### Band gaps for a set of crystals that contain aluminium

Here are 9 crystals that contain aluminium with their band gaps. None of these numbers were measured. They come from G0W0@PBEsol calculations run in VASP. These calculations start from structures that were already relaxed with r2SCAN. The mean atomic mass is simply worked out from the chemical formula, not from the calculations.

| crystal | structure | band gap (eV) | mean atomic mass (u) |
|---|---|---|---|
| AlPt | CsCl type | 0.000 | 111.03 |
| Al2GaInSb4 | P-42m | 0.772 | 90.69 |
| GaAlAs2 | P3m1 | 1.728 | 61.64 |
| AlGa2As2P | Pm | 1.812 | 57.87 |
| Al2AsP | Pmn2_1 | 1.998 | 39.96 |
| GaAlP2 | Pmn2_1 | 2.273 | 39.66 |
| AlGa5N6 | R3 | 3.569 | 38.30 |
| YAlO3 | P6_3/mmc | 5.585 | 32.78 |
| Ti2AlCuO6 | R3 | 1.959 | 28.23 |

There is a clear trend. A larger band gap tends to come with a lower mean atomic mass. A few crystals may break it. Not every crystal fits. GaAlP2 has a larger band gap than Ti2AlCuO6, 2.273 eV against 1.959 eV. Yet its mean atomic mass is higher, 39.66 u against 28.23 u. YAlO3 has the largest band gap in the table, at 5.585 eV. AlPt has the smallest, at 0.000 eV.